### Crystals that contain phosphorus and their volume per atom and density

For this table we took 9 crystals that contain phosphorus and ran PET-MAD-S 1.6+D3(BJ) calculations in UPET 0.3.1 to get their volume per atom and density. The mean atomic mass was simply worked out from each formula and was not part of the calculated results.

```
crystal,volume per atom (Å³),mean atomic mass (u),density (g/cm³)
AsPN2F4 (Cm),13.960,26.2,3.121
MgZnPF (P-6m2),16.901,34.9,3.430
Li5PS4Cl2 (Amm2),17.908,22.1,2.046
ZrHfGa2P4F2 (Imm2),18.680,57.1,5.076
AlGa2P3 (P6_3mc),20.074,43.2,3.576
AlGa2InP4 (Cm),21.329,50.6,3.943
AlGa3In2P6 (C2),21.658,54.3,4.163
Al6Sb3As2P (Cm),25.304,59.0,3.872
ZrPI (P3m1),27.666,83.0,4.984
```

The largest volume per atom in the table belonged to ZrPI (27.666 Å³), and the smallest volume per atom belonged to AsPN2F4 (13.960 Å³). On the whole, volume per atom and mean atomic mass moved together here. Where the volume per atom was larger, the mean atomic mass was mostly higher. An exception we marked was AlGa2InP4. Its volume per atom of 21.329 Å³ was larger than the 18.680 Å³ of ZrHfGa2P4F2, but its mean atomic mass of 50.6 u came out lower than the 57.1 u of ZrHfGa2P4F2. When we split the table, the 3 crystals that contain fluorine averaged a volume per atom of 16.514 Å³ and the rest one of 22.323 Å³.